Volume per atom and density in crystals that contain tungsten

This table covers 19 crystals that contain tungsten. It gives their volume per atom and density, calculated with PBE. The program was VASP. Mean atomic mass comes from the chemical formula alone, not from the calculations.

```
crystal     structure  mean atomic mass (u)  volume per atom (Å³)  density (g/cm³)
WSi5           P6/mmm                  54.0                 15.00             5.98
Ti2WSi4        I4/mmm                  56.0                 14.13             6.58
WS3             Im-3m                  70.0                 15.59             7.46
W3N4            Pm-3m                  86.8                 10.79            13.36
LiW            P6_3mc                  95.4                 12.75            12.42
Ti3W2        P6_3/mmc                 102.3                 16.70            10.17
WP               Pnma                 107.4                 14.62            12.20
WS               Cmcm                 108.0                 19.80             9.05
CsW2P2         I4/mmm                 112.5                 20.89             8.94
Y3W        Cu3Au type                 112.6                 25.81             7.25
W4P3            Pm-3m                 118.3                 16.09            12.21
Al2W3           P-3m1                 121.1                 16.83            11.95
CuW         NiAs type                 123.7                 15.94            12.89
GaWTe3         P4/mmm                 127.3                 25.52             8.28
W2S      antifluorite                 133.2                 15.68            14.11
GaW2           I4/mmm                 145.8                 15.78            15.34
YW3            P4/mmm                 160.1                 18.09            14.70
TbW         rock salt                 171.4                 24.59            11.57
Au2W            Pn-3m                 192.6                 32.40             9.87
```

The volume per atom ranges from 10.79 Å³ for W3N4 to 32.40 Å³ for Au2W. In most cases a larger volume per atom goes with a higher mean atomic mass. This is a tendency, not a law. Compare WS and W2S. The volume per atom of WS is larger: 19.80 Å³ against 15.68 Å³. But its mean atomic mass is lower: 108.0 u against 133.2 u. The volume per atom is almost equal for WS3 (15.59 Å³) and GaW2 (15.78 Å³). The mean atomic mass is not: 70.0 u against 145.8 u.